Crystals of space group Pmm2 compared by density, minimum direct gap and lattice parameter a

The table lists 7 crystals of space group Pmm2 with their density, minimum direct gap and lattice parameter a. All values come from PBEsol+D3 calculations run in SIESTA 5.4.2.

```
crystal     density (g/cm³)  minimum direct gap (eV)   a (Å)
Zn4Te3S               5.502                      1.1  4.1786
AlGaIn2Sb4            5.354                      0.2  4.4704
Cd4Te3S               5.822                      0.6  4.4514
Al6Sb2As3P            3.761                      0.8  4.1069
Ga6Sb2As3P            5.274                      0.3  4.0916
MgGa2GeN4             5.200                      1.0  3.1850
MgHgTeSe              5.914                      0.7  4.4952
```

Put the lattice parameter a next to the density. Where the lattice parameter a is larger, the density is mostly higher as well. AlGaIn2Sb4 and Zn4Te3S break the pattern. The lattice parameter a of AlGaIn2Sb4 is larger: 4.4704 Å against 4.1786 Å. But its density is lower: 5.354 g/cm³ against 5.502 g/cm³. In the table, MgHgTeSe has the highest density. That value is 5.914 g/cm³. At the other end sits Al6Sb2As3P, with 3.761 g/cm³.

We should keep in mind that not all of these crystals may be makeable. Calculations of this kind cannot show that. Some exist only on paper.